Each row gives one of 8 crystals of space group P3m1 that contain selenium, with the bulk modulus and lattice parameter a calculated with SevenNet-l3i5 in SevenNet 0.13.0.

```json
[
  {"crystal": "Mg2HgTe2Se", "bulk modulus (GPa)": 35.43, "a (Å)": 4.5309},
  {"crystal": "Zn4Te3Se", "bulk modulus (GPa)": 46.34, "a (Å)": 4.2988},
  {"crystal": "Hg4SeS3", "bulk modulus (GPa)": 46.79, "a (Å)": 4.2928},
  {"crystal": "Cd4SeS3", "bulk modulus (GPa)": 51.33, "a (Å)": 4.2477},
  {"crystal": "Mg2Hg2SeS3", "bulk modulus (GPa)": 48.13, "a (Å)": 4.1894},
  {"crystal": "MgZn2Se3", "bulk modulus (GPa)": 50.42, "a (Å)": 4.1158},
  {"crystal": "Zn4SeS3", "bulk modulus (GPa)": 65.07, "a (Å)": 3.9020},
  {"crystal": "Ni3Se2S", "bulk modulus (GPa)": 70.06, "a (Å)": 3.6677}
]
```

In most cases, a crystal with a larger lattice parameter a has a lower bulk modulus. One exception is Cd4SeS3. It has a larger lattice parameter a than Mg2Hg2SeS3, 4.2477 Å against 4.1894 Å, but a higher bulk modulus, 51.33 GPa against 48.13 GPa.

The lattice parameter a increases steadily along Zn4SeS3 3.9020 Å, Cd4SeS3 4.2477 Å, Hg4SeS3 4.2928 Å, where only one element changes down its group. At 4.5309 Å, the lattice parameter a of Mg2HgTe2Se is the largest in the table. That of Ni3Se2S, at 3.6677 Å, is the smallest.